## Crystals of 5 elements: Poisson's ratio, band gap and estimated Vickers hardness

Below are 7 crystals of 5 elements with their Poisson's ratio, band gap and estimated Vickers hardness. All values were calculated with PBEsol using the unnamed code.

| crystal | Poisson's ratio | band gap (eV) | estimated Vickers hardness (GPa) |
|---|---|---|---|
| Al2B4Sb2AsP3 (Cm) | 0.2160 | 0.312 | 11 |
| AlB2SbAsP (Cm) | 0.2174 | 0.172 | 11 |
| AlGaInAsP2 (Cm) | 0.2725 | 0.956 | 6 |
| Al4Ga2Sb3As2P (Pm) | 0.2635 | 0.312 | 5 |
| Al2In4SbAs4P (P1) | 0.2887 | 0.273 | 4 |
| AlGa2In3Sb4P2 (C2) | 0.2789 | 0.000 | 4 |
| Al4In2Sb4AsP (Cm) | 0.2877 | 0.000 | 4 |

Of all entries, Al2In4SbAs4P has the highest Poisson's ratio, at 0.2887, and Al2B4Sb2AsP3 the lowest, at 0.2160. Where the estimated Vickers hardness is higher, the Poisson's ratio is mostly lower. AlGaInAsP2 and Al4Ga2Sb3As2P do not fit. The estimated Vickers hardness is higher for AlGaInAsP2 (6 GPa against 5 GPa), while the Poisson's ratio of AlGaInAsP2 is higher (0.2725 against 0.2635). Mean Poisson's ratio: 0.2820 for the 4 crystals that contain indium, 0.2323 for the rest.